# Calculated mean nearest-neighbour distance and maximum zone-centre phonon frequency without LO shift for crystals that contain zinc

The following 10 crystals that contain zinc were calculated with PBE+D3(BJ). The program was Quantum ESPRESSO. The table shows their mean nearest-neighbour distance and maximum zone-centre phonon frequency without LO shift. The mean atomic mass depends only on the formula. It is therefore not an outcome of the calculations.

| crystal | mean nearest-neighbour distance (Å) | max. phonon at Γ, no LO shift (cm⁻¹) | mean atomic mass (u) |
|---|---|---|---|
| ZnTe (zinc blende) | 2.635 | 183 | 96.5 |
| ZnPb3O4 (P4mm) | 2.222 | 476 | 93.9 |
| Zn2NCl (P3m1) | 2.051 | 589 | 45.1 |
| ZnGeN2 (R3m) | 1.880 | 768 | 41.5 |
| ZnSe (zinc blende) | 2.450 | 211 | 72.2 |
| ZnSnS2 (Cm) | 2.408 | 304 | 62.1 |
| ZnSiN2 (P-6m2) | 1.829 | 722 | 30.4 |
| ZnO (zinc blende) | 1.985 | 375 | 40.7 |
| ZnTe (wurtzite) | 2.634 | 187 | 96.5 |
| ZnCdCl4 (P2/m) | 2.509 | 246 | 53.3 |

Among these crystals, the mean nearest-neighbour distance of ZnTe (zinc blende) is largest, namely 2.635 Å. That of ZnSiN2 is smallest, namely 1.829 Å. The maximum zone-centre phonon frequency without LO shift and the mean nearest-neighbour distance tend to move in opposite directions. Where the maximum zone-centre phonon frequency without LO shift is higher, the mean nearest-neighbour distance is mostly smaller. ZnPb3O4 is an exception. Its maximum zone-centre phonon frequency without LO shift is higher than that of ZnO (476 cm⁻¹ against 375 cm⁻¹). Yet its mean nearest-neighbour distance, 2.222 Å, is larger than that of ZnO, 1.985 Å.